The table lists the calculated formation energy and linear thermal expansion coefficient at 300 K of 9 crystals of space group Pm-3m that contain tellurium. All values were obtained with PBEsol in VASP 6.6.1.

```
crystal   formation energy (eV/atom)  linear thermal expansion at 300 K (×10⁻⁶/K)
Sr4TeS3                        −1.99                                         15.8
La4TeS3                        −1.97                                         11.3
La4Te3S                        −1.67                                         13.9
La4PTe3                        −1.55                                         12.1
SrPb3Te4                       −0.70                                         21.8
CaPb3Te4                       −0.68                                         18.0
LaPb3Te4                       −0.64                                         16.5
SnPb3Te4                       −0.35                                         21.3
Sn3PbTe4                       −0.31                                         19.5
```

Ordering the crystals by formation energy shows that the linear thermal expansion coefficient at 300 K is generally larger where the formation energy is higher. La4PTe3 and Sr4TeS3 depart from this tendency. The formation energy of La4PTe3 is higher (−1.55 eV/atom against −1.99 eV/atom), but its linear thermal expansion coefficient at 300 K is smaller (12.1 ×10⁻⁶/K against 15.8 ×10⁻⁶/K). The formation energy of Sr4TeS3, −1.99 eV/atom, is close to that of La4TeS3, −1.97 eV/atom. Their linear thermal expansion coefficients at 300 K differ clearly: 15.8 ×10⁻⁶/K against 11.3 ×10⁻⁶/K.